Computed change in volume per atom and distance to the site's neighbours of point defects in crystals that contain arsenic

Using GPAW 26.7.0 with LDA, the change in volume per atom and distance to the site's neighbours were calculated for 9 point defects in crystals that contain arsenic, and the table below presents them side by side.

```
crystal     crystal structure                                               defect  change in volume (%)  mean distance to neighbours (Å)
B3SbAs2                  Imm2                           Ge-doped, cell of 30 atoms                −0.003                             2.08
AlB3As2P2                 R3m                           Se-doped, cell of 32 atoms                 0.284                             2.16
GaAlAs2                  P3m1                           Be-doped, cell of 48 atoms                −1.206                             2.27
AlGaInAs3                Pmm2                           Ge-doped, cell of 24 atoms                 1.330                             2.48
Rh2As            antifluorite                                               25% Sb                 4.018                             2.54
Si3As4                  P-43m                           Sn-doped, cell of 28 atoms                 1.578                             2.58
In2AsP                  P-4m2                                             12.5% Pb                 2.977                             2.68
AlIn2SbAs2               Imm2                                               10% Te                 2.434                             2.81
InAs                   Cmc2_1  12.5% Te, +1.2% biaxial strain in the (11-20) plane                 2.462                             2.85
```

If we order the crystals by distance to the site's neighbours, we see that those with a larger distance to the site's neighbours mostly also have a larger change in volume per atom, though not in every case. A counterexample is provided by AlIn2SbAs2 with 10% Te, whose distance to the site's neighbours of 2.81 Å is larger than the 2.54 Å of Rh2As with 25% Sb, while its change in volume per atom (2.434 %) is nevertheless smaller than the 4.018 % of Rh2As with 25% Sb. Among the crystals in the table, 4 contain aluminium. Their mean change in volume per atom is 0.711 %, whereas the mean for the others is 2.206 %. The change in volume per atom ranges from −1.206 % for Be-doped GaAlAs2 up to 4.018 % for Rh2As with 25% Sb, so these two crystals mark the smallest and the largest change in volume per atom in the table.